Crystals of three elements: shear modulus, Poisson's ratio and longitudinal speed of sound

Below you'll find 16 crystals of three elements with their shear modulus, Poisson's ratio and longitudinal speed of sound. These are calculated values. The method was PBEsol, run in the unnamed code.

```
crystal    structure  shear modulus (GPa)  Poisson's ratio  longitudinal speed of sound (km/s)
MnCd3Te4       P-43m                 13.3             0.36                                 3.2
InTlTe2       I4/mcm                 15.5             0.26                                 2.5
Mg4Bi2O       I4/mmm                 25.7             0.31                                 3.8
SiGeO4          P2_1                 29.3            −0.07                                 4.2
In3AsP2           Cc                 30.3             0.29                                 4.5
AlInAs2          R3m                 32.1             0.28                                 4.7
ZrHfS4         I-4m2                 34.1             0.25                                 4.6
YScCu2        P4/mmm                 39.4             0.30                                 4.8
Ru4Te5Se3         R3                 87.5             0.24                                 5.4
Fe2Si3Ge        I4mm                121.0             0.23                                 7.6
Lu3InN4       I4/mmm                129.1             0.21                                 5.6
TiInN2        P4/nmm                131.2             0.24                                 7.3
WMoSi4          Cmmm                195.6             0.16                                 7.7
Ta3MoC4         Pmmm                217.3             0.24                                 6.9
VMoN2           Imm2                244.7             0.23                                 9.4
TaVN2           Imm2                253.7             0.21                                 7.8
```

TaVN2 comes out with the highest shear modulus, 253.7 GPa. At the other end is MnCd3Te4, with 13.3 GPa. Crystals with a higher shear modulus mostly have a higher longitudinal speed of sound as well. It is a tendency, not a strict rule.

Against this, Ta3MoC4 has a higher shear modulus than Fe2Si3Ge (217.3 GPa against 121.0 GPa). Its longitudinal speed of sound, 6.9 km/s, is lower than that of Fe2Si3Ge, 7.6 km/s. Split the table by whether the crystals contain molybdenum. The 3 that do average 219.2 GPa in shear modulus, the others 72.5 GPa.